**Calculated longitudinal speed of sound, transverse speed of sound and effective electron mass of crystals that contain nitrogen**

Calculated with GFN1-xTB in tblite, the longitudinal speed of sound, transverse speed of sound and effective electron mass of 9 crystals that contain nitrogen are summarized in the following table. Mean atomic masses were taken from the formulas and are not results of the calculations.

\begin{tabular}{lrrrrr}
\hline
crystal & structure & longitudinal speed of sound (km/s) & transverse speed of sound (km/s) & mean atomic mass (u) & electron mass (mₑ) \\
\hline
Si2PbN4 & P2\_1/m & 5.4 & 2.828 & 45.6 & 0.6 \\
Si5SnN8 & I-4 & 8.3 & 4.259 & 26.5 & 0.9 \\
ZrSi4GeN8 & F-43m & 8.4 & 4.540 & 27.7 & 0.4 \\
Si4GePbN8 & F-43m & 7.9 & 4.764 & 36.0 & 0.4 \\
AlB3PN3 & Cm & 9.6 & 5.116 & 16.6 & 1.1 \\
B3As2N & Cmc2\_1 & 9.2 & 5.790 & 32.7 & 0.3 \\
Si5CN8 & I-4 & 10.9 & 5.861 & 18.9 & 1.0 \\
B2PN & P3m1 & 12.1 & 7.519 & 16.7 & 0.7 \\
B3PN2 & Cmc2\_1 & 13.5 & 8.552 & 15.2 & 1.3 \\
\hline
\end{tabular}

At 1.3 mₑ, the effective electron mass of B3PN2 is the largest in the table. That of B3As2N, 0.3 mₑ, is the smallest. A higher mean atomic mass mostly goes together with a smaller effective electron mass. For Si2PbN4 and B3As2N, the trend does not hold: the mean atomic mass is 45.6 u for Si2PbN4 and 32.7 u for B3As2N, whereas the effective electron mass is 0.6 mₑ and 0.3 mₑ, respectively, so the effective electron mass of Si2PbN4 is larger. AlB3PN3 and B2PN have nearly the same mean atomic mass (16.6 u and 16.7 u) but clearly different effective electron masses (1.1 mₑ and 0.7 mₑ).